## Computed density and mean nearest-neighbour distance of crystals that contain titanium

The density and mean nearest-neighbour distance in the following table were computed in the unnamed code with r2SCAN, for 12 crystals that contain titanium. The mean atomic mass in the table is not a result of the calculations. It follows directly from the formula.

| crystal | structure | mean atomic mass (u) | density (g/cm³) | mean nearest-neighbour distance (Å) |
|---|---|---|---|---|
| TiSi3C4 | Cm | 22.52 | 3.6 | 1.778 |
| CaTiN2 | P3m1 | 28.99 | 3.8 | 2.141 |
| Ti5Al4Cu | P4/mmm | 41.08 | 4.4 | 2.771 |
| Ti3V3Al2C4 | P-3m1 | 33.20 | 4.7 | 2.167 |
| LiLaTi2O6 | P4/mmm | 33.76 | 4.8 | 2.077 |
| ZrTiSi2 | Cmmm | 48.82 | 5.0 | 2.641 |
| Ti4CN2 | I-4m2 | 33.07 | 5.0 | 2.073 |
| ZrTi2Zn3N6 | P31m | 38.93 | 5.8 | 1.990 |
| HfTiB2 | Pmn2_1 | 61.99 | 8.7 | 2.133 |
| TiTa2Si2 | P4/mbm | 93.19 | 10.1 | 2.504 |
| TiTa3C4 | Pm-3m | 79.85 | 12.2 | 2.216 |
| TiOs | CsCl type | 119.05 | 13.5 | 2.668 |

- Of all the crystals here, Ti5Al4Cu has the largest mean nearest-neighbour distance (2.771 Å), while TiSi3C4 has the smallest (1.778 Å).
- On the whole, the mean atomic mass tends to be higher where the mean nearest-neighbour distance is larger.
- This does not hold for CaTiN2 and ZrTi2Zn3N6. Although CaTiN2 has a larger mean nearest-neighbour distance, 2.141 Å against 1.990 Å, its mean atomic mass of 28.99 u is lower than the 38.93 u of ZrTi2Zn3N6.
- A further case is Ti5Al4Cu compared with TiTa2Si2. Their mean nearest-neighbour distance values are 2.771 Å and 2.504 Å, so the larger mean nearest-neighbour distance belongs to Ti5Al4Cu, while their mean atomic mass values are 41.08 u and 93.19 u, which means the mean atomic mass of Ti5Al4Cu is lower.